This table collects 10 crystals of space group Pmmn. Their density and volume per atom were calculated with VASP 6.6.1 at the PBE level. Mean atomic masses are taken from the formulas and are not part of the calculated output.

```
crystal  density (g/cm³)  mean atomic mass (u)  volume per atom (Å³)
BeB2C2               2.3                    11                   7.8
GaAlN2               5.7                    31                   9.1
Al2O5                2.8                    19                  11.4
Si                   3.1                    28                  14.9
Si3C                 2.7                    24                  15.0
BAs                  4.6                    43                  15.4
LaBe2                4.9                    52                  17.6
Ag                  10.1                   108                  17.7
LaAgS2               5.5                    78                  23.4
GaAs                 4.6                    72                  26.3
```

On the whole, mean atomic mass and volume per atom rise together here: a higher mean atomic mass usually comes with a larger volume per atom. One exception is GaAlN2. Its mean atomic mass is higher than that of Si3C (31 u against 24 u), yet its volume per atom is smaller (9.1 Å³ against 15.0 Å³).

The volumes come from PBE, which usually puts them slightly above measured values. Densities are therefore slightly too low.